Calculations with r2SCAN in the unnamed code give the density of states near the Fermi level, lattice parameter a, elastic constant C44 and Young's modulus of 11 crystals of space group P4/mmm that contain iridium. The table collects the results.

| crystal | DOS within 0.2 eV of the Fermi level (states/eV per atom) | a (Å) | C44 (GPa) | Young's modulus (GPa) |
|---|---|---|---|---|
| TiAlIr2 | 0.350 | 4.11 | 111.98 | 309.81 |
| NbAl2Ir | 0.523 | 3.98 | 114.94 | 206.39 |
| NiAgIr2 | 1.351 | 3.76 | 110.34 | 235.77 |
| NbCu2Ir | 0.897 | 3.71 | 72.39 | 133.80 |
| Ta2IrW | 0.584 | 3.24 | 96.00 | 247.46 |
| Al2CuIr | 0.252 | 2.97 | 124.87 | 233.16 |
| NbIr | 0.768 | 2.86 | 135.94 | 291.62 |
| AlIr2W | 0.211 | 2.84 | 205.81 | 450.34 |
| TiIr2W | 0.727 | 2.82 | 122.61 | 325.09 |
| AgIr2W | 0.735 | 2.81 | 104.07 | 260.99 |
| NiIr3 | 1.001 | 2.70 | 239.39 | 486.92 |

Of all entries, NiIr3 has the highest Young's modulus (486.92 GPa). At the other end stands NbCu2Ir, with 133.80 GPa. On the whole, the elastic constant C44 is higher where the Young's modulus is higher. This is a tendency, not a law. Compare TiAlIr2 and Al2CuIr. The Young's modulus of TiAlIr2 is higher, at 309.81 GPa against 233.16 GPa. Yet its elastic constant C44 is lower: 111.98 GPa against 124.87 GPa. The same holds for Ta2IrW and NbAl2Ir. The Young's modulus of Ta2IrW is 247.46 GPa, and that of NbAl2Ir is 206.39 GPa. Thus Ta2IrW has the higher Young's modulus. Its elastic constant C44 of 96.00 GPa is nevertheless lower than the 114.94 GPa of NbAl2Ir. On average, the Young's modulus is 210.60 GPa for the 3 crystals that contain niobium, and 318.69 GPa for the rest.